**The mean nearest-neighbour distance, bulk modulus and elastic constant C13 of crystals of 5 elements**

This section treats 9 crystals of 5 elements. The table gives their mean nearest-neighbour distance, bulk modulus and elastic constant C13, each computed with PET-OMat-S in UPET 0.3.1.

```
crystal                mean nearest-neighbour distance (Å)  bulk modulus (GPa)  C13 (GPa)
Zn3Cd3TeSe3S2 (P31m)                                2.4946                  50         31
TaW2MoCN3 (P3m1)                                    2.1816                 347        181
Hf4TiSi2GeO16 (P-4m2)                               1.7811                 208        140
CoNiPdWSi8 (R3m)                                    2.3706                 149        104
Ta2V2Si4As3P (I4mm)                                 2.5554                 159         87
Zr2Hf2NbVN6 (P3m1)                                  2.2147                 244        188
CdCuAgSiSe4 (I-4)                                   2.4300                  54         45
ZrHfSiGeS2 (P-4m2)                                  2.6364                 124         74
Zn3Hg3TeSe3S2 (P31m)                                2.5030                  48         29
```

The table shows a general tendency for the bulk modulus to rise as the elastic constant C13 rises. Compare CoNiPdWSi8 with Ta2V2Si4As3P. The elastic constant C13 of CoNiPdWSi8 is higher (104 GPa against 87 GPa), while its bulk modulus is lower (149 GPa against 159 GPa).